Table of change in volume per atom and distance to the site's neighbours for point defects in crystals that contain oxygen

This table covers 8 point defects in crystals that contain oxygen. For each it gives change in volume per atom and distance to the site's neighbours, as calculated with PET-OMat-S using UPET.

```
crystal    crystal structure                      defect  change in volume (%)  mean distance to neighbours (Å)
MgZn2O3                   R3                    16.7% Cl                13.377                             2.49
Li2CuW2O8                P-1                     12.5% N                -0.281                             1.94
ReW2O9                 P-3m1                    16.7% Ta                 0.548                             1.97
AlGaO3                   R-3  Hg-doped, cell of 40 atoms                 3.424                             2.34
Zn3In2O6                 R3m                    11.1% Al                -1.037                             1.81
Ga2O3                   C2/m                    8.33% Ni                 0.311                             2.07
LaNbO4                I4_1/a  Sr-doped, cell of 24 atoms                 1.017                             2.58
Ba2ZrHfO6             P4/mmm                     4.17% F                 0.341                             2.25
```

- A larger change in volume per atom goes with a larger distance to the site's neighbours in most cases here.
- MgZn2O3 with 16.7% Cl and Sr-doped LaNbO4 go against this. The change in volume per atom of MgZn2O3 with 16.7% Cl is larger, 13.377 % against 1.017 %. Yet its distance to the site's neighbours is smaller, 2.49 Å against 2.58 Å.
- The distance to the site's neighbours ranges from 1.81 Å for Zn3In2O6 with 11.1% Al to 2.58 Å for Sr-doped LaNbO4.